Here the elastic constant C44, formation energy, transverse speed of sound and heat capacity at 300 K of 13 crystals that contain sulfur are shown. Each value was calculated in UPET, with PET-OMAD-S as the method.

```
crystal,structure,C44 (GPa),formation energy (eV/atom),transverse speed of sound (km/s),isobaric heat capacity at 300 K (J/(K·mol of atoms))
BeS,zinc blende,79,-1.1145,5.1,18
PtS,P4_2/mmc,26,-0.4661,1.7,22
AlGaHgS4,I-4,32,-0.7155,2.3,22
Mg2HgS3,P3m1,15,-1.0042,2.0,23
ReTeS,F-43m,47,-0.4139,2.1,23
MgCdS2,P3m1,15,-1.0277,2.1,23
CdZnS2,R3m,21,-0.7013,2.3,23
ZnHgS2,P3m1,20,-0.4736,1.9,23
YS,rock salt,18,-2.1584,2.9,23
Cd3HgS4,P-43m,25,-0.5199,1.7,23
RbScS2,R-3m,33,-1.7835,3.0,24
KLuS2,R-3m,28,-1.7510,2.0,24
Sn3Te2S,P-3m1,45,-0.3371,1.9,26
```

In this table, elastic constant C44 and transverse speed of sound are not related in any clear way.